# Crystals with the half-Heusler structure that contain bismuth: lattice parameter a and maximum atomic spin moment

The table lists lattice parameter a and maximum atomic spin moment for 9 crystals with the half-Heusler structure that contain bismuth. All values were calculated at the PBE level with VASP.

| crystal | a (Å) | max. spin moment of an atom (μB) |
|---|---|---|
| DyPtBi | 6.779 | 4.7 |
| CePtBi | 6.874 | 0.8 |
| NdPdBi | 6.883 | 3.1 |
| CeCuBi | 6.764 | 0.8 |
| CePdBi | 6.868 | 0.9 |
| LiCeBi | 6.829 | 1.1 |
| ErPtBi | 6.779 | 2.6 |
| GdPtBi | 6.789 | 6.8 |
| DyPdBi | 6.775 | 4.6 |

Mean maximum atomic spin moment: 0.9 μB for the 4 crystals that contain cerium, 4.4 μB for the rest. In this table, lattice parameter a does not follow maximum atomic spin moment in any clear way.